Computed band gap, density and formation energy of crystals that contain oxygen

The band gap, density and formation energy given here for 10 crystals that contain oxygen were obtained by calculation, using PBE+D3(BJ) as implemented in Quantum ESPRESSO.

| crystal | structure | band gap (eV) | density (g/cm³) | formation energy (eV/atom) |
|---|---|---|---|---|
| Sb3AsO6 | P2_1 | 2.93 | 5.4 | −1.2586 |
| GaInO2 | P-6m2 | 0.00 | 6.1 | −1.2101 |
| Al2O3 | R-3c | 6.03 | 3.9 | −3.0635 |
| MgIn2SiO6 | P-6m2 | 0.51 | 5.5 | −1.9816 |
| Ge2CO2 | I-4m2 | 1.47 | 5.2 | −0.6976 |
| ZnO | P6_3/mmc | 0.74 | 4.8 | −1.1626 |
| La2O3 | P6/mmm | 1.57 | 4.7 | −3.2031 |
| SrO | NiAs type | 3.11 | 5.1 | −2.7670 |
| GeSnCO | P3m1 | 0.00 | 6.2 | −0.1269 |
| SbAsO4 | P2_1/m | 3.22 | 4.9 | −1.2410 |

Crystals with a larger band gap mostly have a lower density, though not in every case. Not every pair follows the trend. Sb3AsO6, whose band gap is larger than that of ZnO (2.93 eV versus 0.74 eV), has a density of 5.4 g/cm³, which is higher than the 4.8 g/cm³ found for ZnO. A further exception is SrO compared with La2O3: SrO has the larger band gap (3.11 eV against 1.57 eV), yet its density of 5.1 g/cm³ is higher than the 4.7 g/cm³ found for La2O3. The highest density in the table belongs to GeSnCO, at 6.2 g/cm³. The lowest belongs to Al2O3, at 3.9 g/cm³.